Calculated values of mean nearest-neighbour distances for crystals of three elements

The following table reports calculated mean nearest-neighbour distances for 11 crystals of three elements, obtained with PET-OMat-S in UPET. Unlike the other columns, the mean atomic mass does not result from the calculations and is obtained from the formula alone.

```json
[
  {"crystal": "WTeO6 (P6/mmm)", "mean atomic mass (u)": 51, "mean nearest-neighbour distance (Å)": 1.93},
  {"crystal": "ZrSiC2 (P3m1)", "mean atomic mass (u)": 36, "mean nearest-neighbour distance (Å)": 2.00},
  {"crystal": "WBi2O6 (Cmce)", "mean atomic mass (u)": 78, "mean nearest-neighbour distance (Å)": 2.07},
  {"crystal": "Sc5AlN6 (C2/m)", "mean atomic mass (u)": 28, "mean nearest-neighbour distance (Å)": 2.20},
  {"crystal": "Co3Pt2Si10 (I4/mmm)", "mean atomic mass (u)": 57, "mean nearest-neighbour distance (Å)": 2.35},
  {"crystal": "PdSiC (half-Heusler)", "mean atomic mass (u)": 49, "mean nearest-neighbour distance (Å)": 2.36},
  {"crystal": "Al6NiAg (P-6m2)", "mean atomic mass (u)": 41, "mean nearest-neighbour distance (Å)": 2.52},
  {"crystal": "Zn3Cd3As4 (P-42m)", "mean atomic mass (u)": 83, "mean nearest-neighbour distance (Å)": 2.65},
  {"crystal": "InNiSn (half-Heusler)", "mean atomic mass (u)": 97, "mean nearest-neighbour distance (Å)": 2.70},
  {"crystal": "Hf3TiW8 (R3m)", "mean atomic mass (u)": 171, "mean nearest-neighbour distance (Å)": 2.83},
  {"crystal": "YTiSn (P4/nmm)", "mean atomic mass (u)": 85, "mean nearest-neighbour distance (Å)": 2.98}
]
```

For the majority of entries, a crystal whose mean nearest-neighbour distance is larger than that of another also has a higher mean atomic mass. This trend is not without exceptions. Al6NiAg has a larger mean nearest-neighbour distance than WBi2O6 (2.52 Å against 2.07 Å), yet its mean atomic mass is lower (41 u against 78 u). Of all entries, the mean nearest-neighbour distance is largest for YTiSn, at 2.98 Å, and smallest for WTeO6, at 1.93 Å.